Calculated minimum direct gap, electron affinity and ionisation energy across sheets that contain magnesium

Calculations with r2SCAN+D3(BJ) in VASP 6.6.1 supplied the minimum direct gap, electron affinity and ionisation energy shown here for 7 sheets that contain magnesium. Geometries come from an earlier relaxation with PBE+D3(BJ).

\begin{tabular}{lrrrr}
\hline
crystal & form & minimum direct gap (eV) & electron affinity (eV) & ionisation energy (eV) \\
\hline
MgCl2 & 4 layers & 6.58 & 1.861 & 8.4 \\
Mg2ZnCl6 & single layer & 5.87 & 2.635 & 8.4 \\
MgBr2 & single layer & 5.75 & 1.968 & 7.7 \\
MgI2 & 2 layers & 4.65 & 2.458 & 6.7 \\
Mg2SnBr6 & 2 layers & 3.36 & 3.392 & 6.5 \\
MgZnH4O4 & 2 layers & 3.35 & 0.834 & 4.1 \\
MgSn2O3 & 2 layers & 1.89 & 3.757 & 5.1 \\
\hline
\end{tabular}

Sorting by ionisation energy shows a tendency: the higher the ionisation energy, the larger the minimum direct gap, with some departures. MgSn2O3 and MgZnH4O4 run against this tendency: MgSn2O3 has the higher ionisation energy of the two (5.1 eV against 4.1 eV), yet its minimum direct gap is smaller (1.89 eV against 3.35 eV). At 6.58 eV, the minimum direct gap of MgCl2 is the largest listed. MgSn2O3 sits at the other end with 1.89 eV.